### Crystals that contain tin: maximum zone-centre phonon frequency without LO shift and elastic constant C13

Listed below are 8 crystals that contain tin. For each, the maximum zone-centre phonon frequency without LO shift and elastic constant C13 were obtained by calculation with LDA in CP2K.

```
crystal      structure  max. phonon at Γ, no LO shift (cm⁻¹)  C13 (GPa)
ZnSnO2            P4mm                                547.92        9.3
SnPb2SeS2       I4/mmm                                172.22       14.6
GeSnBi2Te5         R3m                                170.16       23.4
Ge2SnTe2Se        P3m1                                177.72       29.3
GeSnTeSe           R3m                                173.24       29.6
SnSb2Te2Se2        R3m                                181.49       30.1
SnSb2Te2Se2       R-3m                                166.06       48.8
Al2CdSnO6        P-3m1                                839.37      130.4
```

The elastic constant C13 gives no reliable indication of the maximum zone-centre phonon frequency without LO shift in this set.